## Crystals of two elements: degree of spin polarisation near the Fermi level, Fermi velocity and density of states near the Fermi level

Calculations with TPSS in VASP gave the degree of spin polarisation near the Fermi level, Fermi velocity and density of states near the Fermi level shown here for 8 crystals of two elements. All structures had been relaxed with PBE before these calculations. The mean atomic mass derives from the composition alone and was not part of the calculations.

```
crystal	mean atomic mass (u)	degree of spin polarisation (%)	mean Fermi velocity (×10⁵ m/s)	DOS within 0.2 eV of the Fermi level (states/eV per atom)
Mn3Al (Fm-3m)	48	51.4	1.9	0.83
FeNi (CsCl type)	57	79.3	2.7	1.44
VC (WC type)	31	11.5	2.8	0.68
Fe2Ni (P-3m1)	57	69.1	2.9	1.13
Ni2Pt (I4/mmm)	104	69.5	3.0	1.40
Co3Ir (Cmmm)	92	53.5	3.0	1.28
FeNi (P4/mmm)	57	48.1	4.8	0.61
CoAg3 (R-3m)	96	53.4	5.0	0.59
```

A higher density of states near the Fermi level mostly goes with a higher degree of spin polarisation near the Fermi level in this set. An exception is VC: its density of states near the Fermi level is higher than that of CoAg3 (0.68 states/eV per atom against 0.59 states/eV per atom), but its degree of spin polarisation near the Fermi level is lower (11.5 % against 53.4 %). Splitting the table into the 4 crystals that contain nickel and the rest gives a mean degree of spin polarisation near the Fermi level of 66.5 % for the first group and 42.5 % for the second. VC has the lowest degree of spin polarisation near the Fermi level in the table, at 11.5 %. The highest degree of spin polarisation near the Fermi level, 79.3 %, is found for FeNi (CsCl type).